# Calculated mean nearest-neighbour distance, elastic constant C11 and elastic constant C44 for crystals that contain platinum

Here are mean nearest-neighbour distance, elastic constant C11 and elastic constant C44 for 10 crystals that contain platinum. All values come from EAM calculations run in LAMMPS.

```
crystal,mean nearest-neighbour distance (Å),C11 (GPa),C44 (GPa)
FeCo6Pt (Fm-3m),2.5257,203.8,95.0
FeCo2Pt (P4/mmm),2.5567,213.3,88.3
Cu3Pt2 (I4/mmm),2.5703,216.5,82.8
Co4PdPt5 (P4/m),2.5494,227.1,75.0
CoNi4Pd2Pt (P4mm),2.5127,239.9,91.7
CoNi2Cu2Pt (P3m1),2.5127,254.0,51.2
CoNi9Pt2 (P4/mmm),2.4994,256.0,109.2
Fe3Co4Pt (P4/mmm),2.4326,261.3,133.9
Fe4CoPt5 (P4/mmm),2.6154,324.1,89.8
PdPt5 (P-6m2),2.7359,384.9,42.4
```

On the whole, crystals with a higher elastic constant C44 have a smaller mean nearest-neighbour distance, though not every pair follows this. Fe4CoPt5 and CoNi2Cu2Pt don't fit this. The elastic constant C44 of Fe4CoPt5 is higher (89.8 GPa vs. 51.2 GPa), but its mean nearest-neighbour distance of 2.6154 Å is larger than the 2.5127 Å of CoNi2Cu2Pt.